## Density of states near the Fermi level and work function computed for films with (110) faces

Here are 11 films with (110) faces. For each I give the density of states near the Fermi level and work function as I calculated them at the RPBE level with SIESTA 5.4.2. The crystal structures I started from were relaxed with PBEsol.

```json
[
  {"crystal": "CaHfZnIr(110)", "crystal structure": "F-43m", "film": "9.4 Å", "DOS within 0.2 eV of the Fermi level (states/eV per atom)": 0.90, "work function (eV)": 2.142},
  {"crystal": "TaNbC2(110)", "crystal structure": "P4/mmm", "film": "8.9 Å", "DOS within 0.2 eV of the Fermi level (states/eV per atom)": 0.36, "work function (eV)": 3.247},
  {"crystal": "Co4Rh(110)", "crystal structure": "I4/m", "film": "4.0 Å", "DOS within 0.2 eV of the Fermi level (states/eV per atom)": 1.26, "work function (eV)": 3.682},
  {"crystal": "ZrSi(110)", "crystal structure": "NiAs type", "film": "9.6 Å", "DOS within 0.2 eV of the Fermi level (states/eV per atom)": 0.38, "work function (eV)": 3.975},
  {"crystal": "WGe2(110)", "crystal structure": "I4/mmm", "film": "11.7 Å", "DOS within 0.2 eV of the Fermi level (states/eV per atom)": 0.58, "work function (eV)": 4.025},
  {"crystal": "CoMoSi(110)", "crystal structure": "half-Heusler", "film": "5.8 Å", "DOS within 0.2 eV of the Fermi level (states/eV per atom)": 0.59, "work function (eV)": 4.367},
  {"crystal": "ReMoTe2S2(110)", "crystal structure": "Imm2", "film": "15.0 Å", "DOS within 0.2 eV of the Fermi level (states/eV per atom)": 0.30, "work function (eV)": 4.441},
  {"crystal": "NiRu(110)", "crystal structure": "P4/mmm", "film": "10.9 Å", "DOS within 0.2 eV of the Fermi level (states/eV per atom)": 1.49, "work function (eV)": 4.499},
  {"crystal": "NiSi(110)", "crystal structure": "P2_13", "film": "9.5 Å", "DOS within 0.2 eV of the Fermi level (states/eV per atom)": 0.41, "work function (eV)": 4.599},
  {"crystal": "CoSi2(110)", "crystal structure": "fluorite", "film": "9.4 Å", "DOS within 0.2 eV of the Fermi level (states/eV per atom)": 0.56, "work function (eV)": 4.618},
  {"crystal": "CoRuSi2(110)", "crystal structure": "P4/mmm", "film": "6.1 Å", "DOS within 0.2 eV of the Fermi level (states/eV per atom)": 0.40, "work function (eV)": 4.647}
]
```

As far as I can tell, knowing the work function of a crystal in this set tells you little about its density of states near the Fermi level.